# Exercise: minimum direct gaps for a set of crystals that contain lanthanum

Consider the following 16 crystals that contain lanthanum. Their minimum direct gaps were calculated using SIESTA at the PBE level, and the results are given in the table. Before these calculations were made, each structure was relaxed using LDA. The mean atomic mass column is obtained from the formula alone, not from the computed results.

```
crystal,structure,minimum direct gap (eV),mean atomic mass (u)
La2Si3O9,P6_3/m,4.60,36
La2AlGaO6,R-3,4.38,47
LaYTa2O8,P2,4.19,60
LaYO3,P-3m1,3.93,55
LaYO3,Cm,3.70,55
LaAlO3,cubic perovskite,3.66,43
NaLaZr2O6,Amm2,3.62,44
NaLaZr2O6,Cm,3.58,44
LaYSc2O6,P-3m1,3.33,41
La2GaBO6,Fm-3m,3.21,45
LaNbSiGeO8,I-4m2,2.74,38
NaLaZr2O6,Fm-3m,2.69,44
LaTaO4,P-4m2,2.46,64
NaLaSn2O6,Pmm2,2.24,50
KLaSn2O6,P4/mmm,2.13,51
LaNbO4,P-4m2,1.92,49
```

The mean atomic mass does not follow the minimum direct gap in any obvious way here.